# Table of densities of states near the Fermi level: crystals that contain phosphorus

Here we compare 8 crystals that contain phosphorus by their densities of states near the Fermi level. The values are not measured but calculated, with optB88-vdW in VASP 6.6.1. Before these calculations, the structures were relaxed with PBE+D3(BJ). The mean atomic mass is not a result of the calculations. It follows directly from the chemical formula.

| crystal | structure | DOS within 0.2 eV of the Fermi level (states/eV per atom) | mean atomic mass (u) |
|---|---|---|---|
| ScIn2AsP2 | P-6m2 | 0.1 | 68.58 |
| VPSe4 | P-6m2 | 0.3 | 66.30 |
| ZrPbPBr | Pmn2_1 | 0.4 | 102.33 |
| Ge2P2Te | P-3m1 | 0.4 | 66.96 |
| AuBiPF | P3m1 | 0.5 | 113.98 |
| NbPS4 | P-6m2 | 0.6 | 42.02 |
| WPCl | P-6m2 | 0.6 | 83.42 |
| WPBr | P-6m2 | 0.8 | 98.24 |

No crystal in the table exceeds WPBr in density of states near the Fermi level, which reaches 0.8 states/eV per atom there, and none falls below ScIn2AsP2, at 0.1 states/eV per atom. The density of states near the Fermi level and the mean atomic mass of these crystals do not appear to be related in any clear way.